# Minimum direct gap, energy above the bulk and ionisation energy of sheets that contain selenium

The table lists the minimum direct gap, energy above the bulk and ionisation energy of 6 sheets that contain selenium. All values were calculated with r2SCAN+D4 in VASP 6.6.1.

```
crystal               form  minimum direct gap (eV)  energy above the bulk (J/m²)  ionisation energy (eV)
AlSe              4 layers                    2.647                          0.19                   5.113
Bi2Sb2Te3Se3      2 layers                    0.618                          0.26                   5.214
Sb2TeSe2          3 layers                    0.706                          0.27                   5.356
Sb2Se3        single layer                    1.042                          0.26                   5.578
GaSe              2 layers                    2.009                          0.24                   5.677
InSe              2 layers                    1.520                          0.20                   5.913
```

The ionisation energy is highest for InSe (5.913 eV). It is lowest for AlSe (5.113 eV). The minimum direct gap and the ionisation energy show no clear relation in this table.